Results for point defects in crystals that contain selenium: outward shift of the neighbours and defect formation energy

This table gives calculated values of the outward shift of the neighbours and defect formation energy for 16 point defects in crystals that contain selenium. All values come from SevenNet-0 calculations run in SevenNet.

| crystal | crystal structure | defect | mean outward shift of neighbours (Å) | defect formation energy (eV) |
|---|---|---|---|---|
| Na3CaLuSe4 | P-43m | Na-on-Lu antisite, cell of 36 atoms | 0.406 | 2.743 |
| Ba2As2Se5 | P2_1 | As vacancy (site 1 of 4), cell of 35 atoms | 0.311 | 0.872 |
| GeSeS | – | Se vacancy, sheet, cell of 35 atoms | 0.278 | -0.081 |
| Zn2Cd2SeS3 | P3m1 | Cd-on-Zn antisite (site 3 of 4), cell of 48 atoms | 0.157 | 0.205 |
| Al2SeS | Pmn2_1 | Se-on-S antisite, cell of 32 atoms | 0.126 | 0.350 |
| ZrHfSnSe6 | – | Hf vacancy, sheet, cell of 35 atoms | 0.098 | 5.820 |
| BiSbTe2Se | – | Te vacancy (next to 2 Bi and 1 Sb), sheet, cell of 19 atoms | 0.093 | 0.990 |
| ZnHgSeS | R3m | Se-on-S antisite, cell of 28 atoms | 0.080 | 0.013 |
| Cd2HgSeS2 | P3m1 | Hg-on-Cd antisite (next to 1 S and 3 Se), cell of 24 atoms | 0.018 | 0.921 |
| Ca4Te3Se | Pm-3m | Te-on-Ca antisite (next to 6 Te), cell of 32 atoms | -0.026 | 3.864 |
| In2Se3 | P6_1 | Se-on-In antisite (4-fold site), cell of 30 atoms | -0.046 | 2.901 |
| Zn5Se4S | R3m | Se vacancy (site 1 of 4), cell of 29 atoms | -0.063 | 3.470 |
| ZnCd5Se3S3 | P3m1 | S-on-Se antisite (site 3 of 3), cell of 36 atoms | -0.090 | -0.069 |
| MgZn2SeS2 | P3m1 | Mg vacancy, cell of 23 atoms | -0.096 | 4.543 |
| InAgGeSe4 | I-4 | Ag vacancy, cell of 34 atoms | -0.133 | 0.626 |
| RbAuSe | Cmcm | Au-on-Se antisite, +1.6% biaxial strain in the (100) plane, cell of 24 atoms | -0.203 | 1.929 |

The outward shift of the neighbours and the defect formation energy vary here without any evident relation to each other. All defects here carry no charge. Their energies refer to atoms exchanged with the pure elements.